**Calculated lattice parameter a and formation energy of crystals of space group R-3**

What follows is a table of 9 crystals of space group R-3 with their lattice parameter a and formation energy, each value calculated with rev-vdW-DF2 in Quantum ESPRESSO 7.5.

```
crystal    a (Å)  formation energy (eV/atom)
InGeTe3   7.1885                      −0.163
PbPTe3    7.5379                      −0.054
ScCl3     6.3489                      −2.328
SiSbTe3   7.2427                      −0.097
MoSn2S6   6.3972                      −0.538
AlCl3     5.9490                      −1.713
SiSbS3    6.4486                      −0.497
CdSnP2S6  6.4309                      −0.453
SbI3      7.4591                      −0.651
```

The lattice parameter a follows the formation energy fairly well, in the sense that crystals whose formation energy is higher mostly have a larger lattice parameter a too. Not every pair fits, though. CdSnP2S6 has a formation energy of −0.453 eV/atom and SbI3 one of −0.651 eV/atom, so CdSnP2S6 is the one with the higher formation energy, and still its lattice parameter a of 6.4309 Å is smaller than the 7.4591 Å of SbI3. The highest formation energy belongs to PbPTe3 and the lowest formation energy belongs to ScCl3, with values of −0.054 eV/atom and −2.328 eV/atom. If you separate out the 3 crystals that contain tellurium, their mean formation energy is −0.105 eV/atom, against −1.030 eV/atom for the remaining ones.